Calculated band gap, lattice parameter a and density of crystals of space group I4_1md that contain sulfur

The following table gathers calculated band gap, lattice parameter a and density for 8 crystals of space group I4_1md that contain sulfur. The calculations were performed in VASP at the PBE level. Band gaps calculated with PBE are usually smaller than measured ones. Volumes obtained with PBE tend to exceed measured ones by a small margin, so the densities come out a little low.

```
crystal,band gap (eV),a (Å),density (g/cm³)
NaBiSO,0.50,5.4199,5.89
NaLuSeS,1.96,5.6161,5.56
Ba2S3,1.61,6.0991,4.10
B2TeS2,1.81,6.2518,4.15
Ti2TeS2,0.00,6.4964,4.18
Bi2TeS2,1.38,7.0906,5.57
Ga2TeS2,2.00,7.2251,4.07
Y2TeS2,1.86,7.8516,3.12
```

There is a general tendency for the density to be lower in those crystals whose lattice parameter a is larger. The tendency does not hold for Bi2TeS2 and Ba2S3. Although the lattice parameter a of Bi2TeS2 is larger (7.0906 Å as against 6.0991 Å), its density of 5.57 g/cm³ is higher than the 4.10 g/cm³ of Ba2S3.